For 6 crystals with the antifluorite structure that contain platinum, the elastic constant C44 and lattice parameter a given here were calculated with PBE, using GPAW 26.7.0.

```
crystal  C44 (GPa)   a (Å)
Hg2Pt           12  6.5192
Cd2Pt           15  6.4395
Mg2Pt           23  6.2804
Ga2Pt           27  6.0097
In2Pt           29  6.4604
Al2Pt           44  5.9518
```

Taken as a whole, the data suggest that a larger lattice parameter a is usually accompanied by a lower elastic constant C44. In2Pt and Mg2Pt illustrate that the relation is not strict: In2Pt has the larger lattice parameter a of the two (6.4604 Å against 6.2804 Å), yet the higher elastic constant C44 (29 GPa against 23 GPa). With 6.5192 Å, Hg2Pt shows the largest lattice parameter a of the set, while Al2Pt, with 5.9518 Å, shows the smallest.